### A table of density, formation energy and mean nearest-neighbour distance for crystals that contain manganese

Using UPET with PET-OMat-S, the density, formation energy and mean nearest-neighbour distance were calculated for 8 crystals that contain manganese, and the table below gives the values. The mean atomic mass in the table is not a result of the calculations but follows from the formula.

\begin{tabular}{lrrrrr}
\hline
crystal & structure & mean atomic mass (u) & density (g/cm³) & formation energy (eV/atom) & mean nearest-neighbour distance (Å) \\
\hline
MnNiRhSn & F-43m & 83.81 & 9.40 & -0.2708 & 2.680 \\
Ti3TaMn4 & Fmmm & 68.04 & 8.34 & -0.2970 & 2.594 \\
MnCd & CsCl type & 83.67 & 7.69 & 0.2780 & 2.863 \\
Mn2Ni2N & Cmmm & 48.25 & 7.50 & -0.1768 & 1.925 \\
Ca2ScMnBi4 & P-4m2 & 127.00 & 7.24 & -0.4178 & 3.128 \\
VMnZn & Ama2 & 57.09 & 7.16 & 0.0941 & 2.322 \\
Li6MnCoN4 & I222 & 17.63 & 3.24 & -0.5000 & 1.994 \\
Na2MnCl4 & Pbam & 34.67 & 2.48 & -1.6690 & 2.623 \\
\hline
\end{tabular}

A tendency can be seen for the mean nearest-neighbour distance to be larger in crystals whose mean atomic mass is higher. Against this trend, VMnZn has a higher mean atomic mass than Na2MnCl4 (57.09 u and 34.67 u), but a mean nearest-neighbour distance that is smaller, 2.322 Å as opposed to 2.623 Å. The mean nearest-neighbour distance spans from 1.925 Å for Mn2Ni2N up to 3.128 Å for Ca2ScMnBi4.